### A table of density of states near the Fermi level and work function for films with (100) faces

The table below lists the density of states near the Fermi level and work function of 7 films with (100) faces, all calculated with PBEsol+D3(BJ) in GPAW 26.7.0. These calculations start from structures that had already been relaxed with PBEsol.

| crystal | crystal structure | film | DOS within 0.2 eV of the Fermi level (states/eV per atom) | work function (eV) |
|---|---|---|---|---|
| RbO2(100) | – | 10 Å, Rb at the surface | 1.96 | 3.8 |
| InAgSe2(100) | P4/nmm | 5.9 Å | 0.59 | 4.8 |
| CuAu3Sn4(100) | C2/m | 5.4 Å | 0.45 | 4.2 |
| LiLaBi2(100) | P4/nmm | 9.1 Å | 0.44 | 3.8 |
| InSb(100) | I-4m2 | 5.8 Å | 0.41 | 4.4 |
| Cu3Sn(100) | Pmmn | 8.5 Å | 0.31 | 4.7 |
| MgGaN(100) | P4/nmm | 6.3 Å | 0.18 | 3.7 |

Next, look at work function against density of states near the Fermi level. Here the values do not follow any clear pattern. Among these crystals, InAgSe2(100) has the largest work function (4.8 eV). The smallest value, 3.7 eV, is found for MgGaN(100).